Crystals that contain caesium: minimum direct gap, effective electron mass and effective hole mass

The values in the table are not measured but calculated: minimum direct gap, effective electron mass and effective hole mass for 8 crystals that contain caesium, obtained with WC in FLEUR. Before these calculations, the structures were relaxed with a different method, PBEsol. No calculation is needed for the mean atomic mass, which is determined by the formula alone.

\begin{tabular}{lrrrr}
\hline
crystal & mean atomic mass (u) & minimum direct gap (eV) & electron mass (mₑ) & hole mass (mₑ) \\
\hline
CsMgF3 (cubic perovskite) & 42.8 & 6.9 & 0.430 & 1.256 \\
CsH (CsCl type) & 67.0 & 2.6 & 0.383 & 0.407 \\
CsInO2 (P6\_3/mmc) & 69.9 & 2.1 & 0.284 & 0.840 \\
Cs2InBiF6 (Fm-3m) & 70.4 & 1.9 & 0.416 & 0.312 \\
CsNaPb2Cl6 (P4/mmm) & 78.3 & 1.9 & 0.269 & 0.183 \\
Cs2O (R-3m) & 93.9 & 1.6 & 0.360 & 2.331 \\
Cs2CuBiF6 (Fm-3m) & 65.2 & 1.6 & 0.809 & 1.221 \\
CsAu (CsCl type) & 164.9 & 1.4 & 0.218 & 0.146 \\
\hline
\end{tabular}

In this set, no crystal has a minimum direct gap above that of CsMgF3 (6.9 eV), and none has one below that of CsAu (1.4 eV). If we order the crystals by minimum direct gap, the mean atomic mass mostly falls along the list. Not every pair follows this. Although CsInO2 has a larger minimum direct gap than Cs2CuBiF6 (2.1 eV against 1.6 eV), its mean atomic mass is higher (69.9 u against 65.2 u).